Listed below are 11 point defects in crystals that contain indium together with their change in volume per atom and distance to the site's neighbours. These values were obtained from PBE calculations in VASP.

| crystal | crystal structure | defect | change in volume (%) | mean distance to neighbours (Å) |
|---|---|---|---|---|
| MgAlInO4 | R3m | Sc-doped, cell of 28 atoms | 2.99 | 2.008 |
| GaIn3O6 | R3 | Mg-doped, cell of 40 atoms | 0.67 | 2.130 |
| GaIn2N3 | P3m1 | 6.25% Cd | 0.09 | 2.226 |
| In2BAs2P | I-4m2 | Fe-doped, cell of 30 atoms | 1.62 | 2.480 |
| InCoCuSb | Pmn2_1 | 25% As | -2.35 | 2.519 |
| AlGaInP3 | Imm2 | Se-doped, cell of 30 atoms | 1.51 | 2.643 |
| AlGaInAs3 | Cm | Hg-doped, cell of 24 atoms | 1.71 | 2.645 |
| AlInSbP | P3m1 | Cd-doped, cell of 36 atoms | -0.92 | 2.700 |
| In5Sb2As3 | Cm | 10% Hg | -0.17 | 2.702 |
| Sr2InPd2 | C2/c | 8.33% Ag | 0.95 | 2.863 |
| GaIn2SbAs2 | P3m1 | Te-doped, cell of 24 atoms | 3.22 | 2.938 |

The values of change in volume per atom do not follow those of distance to the site's neighbours in any recognizable pattern here. The 4 crystals that contain antimony have a mean distance to the site's neighbours of 2.715 Å, compared with 2.428 Å for the remaining crystals. The distance to the site's neighbours ranges from 2.008 Å for Sc-doped MgAlInO4 to 2.938 Å for Te-doped GaIn2SbAs2.